# Calculated density of states near the Fermi level and work function for sheets that contain sulfur

For each of 9 sheets that contain sulfur, the density of states near the Fermi level and work function were calculated with LDA in CP2K and entered in the table below. The crystal structures had been relaxed beforehand with PBE+D3(BJ).

```
crystal            form  DOS within 0.2 eV of the Fermi level (states/eV per atom)  work function (eV)
ZrMoS4         2 layers                                                       0.60                6.37
VS2            2 layers                                                       0.64                6.15
VSn2S6         2 layers                                                       0.30                6.12
MoSnS4         2 layers                                                       0.35                6.05
TiSnSe3S   single layer                                                       0.20                5.88
VSnSeS3        2 layers                                                       0.49                5.79
VSn2Se3S3  single layer                                                       0.32                5.68
NiPS3      single layer                                                       0.61                5.29
FeS        single layer                                                       0.52                4.81
```

VS2 shows the highest density of states near the Fermi level in the table (0.64 states/eV per atom), TiSnSe3S the lowest (0.20 states/eV per atom). Whether the density of states near the Fermi level is high or low tells little about the work function of these crystals. For the 5 crystals that contain tin, the mean density of states near the Fermi level comes to 0.33 states/eV per atom. The remaining crystals average 0.59 states/eV per atom.